The table below lists the elastic constant C33, shear modulus, mean nearest-neighbour distance and elastic constant C11 of 12 crystals of space group P-3m1, calculated with SevenNet-0 in SevenNet 0.13.0.

\begin{tabular}{lrrrr}
\hline
crystal & C33 (GPa) & shear modulus (GPa) & mean nearest-neighbour distance (Å) & C11 (GPa) \\
\hline
Mg3Bi2 & 51 & 10 & 3.0156 & 35.8 \\
Mg3Sb2 & 60 & 15 & 2.9104 & 59.8 \\
Mg3As2 & 80 & 16 & 2.6871 & 84.9 \\
Co2NiGe6 & 140 & 17 & 2.4318 & 136.6 \\
Na2PtC2 & 289 & 20 & 1.9823 & 42.9 \\
TaNb2P3 & 193 & 20 & 2.5313 & 189.4 \\
Mg3P2 & 101 & 29 & 2.5876 & 115.8 \\
MnCr2As3 & 99 & 33 & 2.5095 & 104.3 \\
AlInCu2O4 & 451 & 37 & 1.9190 & 164.8 \\
Ti4W2CN & 348 & 64 & 2.2755 & 326.6 \\
ZrHfW2N4 & 682 & 99 & 2.2154 & 526.8 \\
YSc2N3 & 328 & 103 & 2.3089 & 325.1 \\
\hline
\end{tabular}

On the whole, the shear modulus follows the elastic constant C11. Where the elastic constant C11 is higher, the shear modulus is usually higher too. Compare TaNb2P3 with MnCr2As3. The former has the higher elastic constant C11, 189.4 GPa against 104.3 GPa, but its shear modulus is lower, 20 GPa against 33 GPa. Separating out the 3 crystals that contain nitrogen gives a mean elastic constant C11 of 392.8 GPa for that group and 103.8 GPa for the remainder.